The formation energy, volume per atom and density below are computed values. We got them with r2SCAN in VASP, for 11 crystals of space group Amm2 that contain sulfur.

| crystal | formation energy (eV/atom) | volume per atom (Å³) | density (g/cm³) |
|---|---|---|---|
| Ag2HgSnSe2S2 | -0.2919 | 26.334 | 5.968 |
| Cu4Hg2GeSnS8 | -0.3825 | 20.620 | 5.553 |
| Ga4TeSeS2 | -0.4321 | 23.860 | 4.781 |
| In5PS4Cl2 | -0.5493 | 28.343 | 3.926 |
| GaCuS2 | -0.6219 | 18.757 | 4.369 |
| Cd4TeSeS2 | -0.6938 | 28.598 | 5.228 |
| WMoS3O | -0.8094 | 16.318 | 6.648 |
| Zn3CdSeS3 | -0.8627 | 21.731 | 4.620 |
| NaLiTa2S6 | -1.0746 | 30.214 | 3.211 |
| Mg3CdSeS3 | -1.3962 | 24.109 | 3.103 |
| MgCdS2O8 | -1.8289 | 11.752 | 3.872 |

The density runs from 3.103 g/cm³ for Mg3CdSeS3 up to 6.648 g/cm³ for WMoS3O. Now compare the formation energy with the density. A higher formation energy mostly comes with a higher density. Here's an exception. The formation energy of Ga4TeSeS2, -0.4321 eV/atom, is higher than the -0.8094 eV/atom of WMoS3O. Even so, the density of Ga4TeSeS2 is lower: 4.781 g/cm³, where WMoS3O has 6.648 g/cm³.